**Crystals of space group R3m: densities of states near the Fermi level**

For 7 crystals of space group R3m, the table gives the densities of states near the Fermi level. These are calculated values, obtained with MS2 in VASP 6.6.1. Be aware that the structures were not relaxed with the same method. The relaxation was done earlier with rev-vdW-DF2. No calculation is behind the mean atomic mass. It is fixed by the composition given in the formula.

\begin{tabular}{lrr}
\hline
crystal & DOS within 0.2 eV of the Fermi level (states/eV per atom) & mean atomic mass (u) \\
\hline
ZrSi4Ge4C & 0.43 & 50.6 \\
HfSi4Ge4C & 0.43 & 59.3 \\
NbSi4Ge4C & 0.38 & 50.8 \\
GaGe2BiTe5 & 0.31 & 118.0 \\
Ga2TeSe2 & 0.28 & 85.0 \\
Si4Ge4PbC & 0.23 & 62.2 \\
GePb5C4 & 0.19 & 115.7 \\
\hline
\end{tabular}

A similar mean atomic mass does not guarantee a similar density of states near the Fermi level. Compare GaGe2BiTe5 (118.0 u, 0.31 states/eV per atom) with GePb5C4 (115.7 u, 0.19 states/eV per atom). Crystals with a higher mean atomic mass tend to have a lower density of states near the Fermi level, though the trend has exceptions. There are exceptions, GaGe2BiTe5 among them. Its mean atomic mass (118.0 u) is higher than that of Si4Ge4PbC (62.2 u), while its density of states near the Fermi level (0.31 states/eV per atom) is higher than that of Si4Ge4PbC (0.23 states/eV per atom). Among these crystals, 4 contain silicon. Their mean density of states near the Fermi level is 0.37 states/eV per atom, while the rest have a mean density of states near the Fermi level of 0.26 states/eV per atom.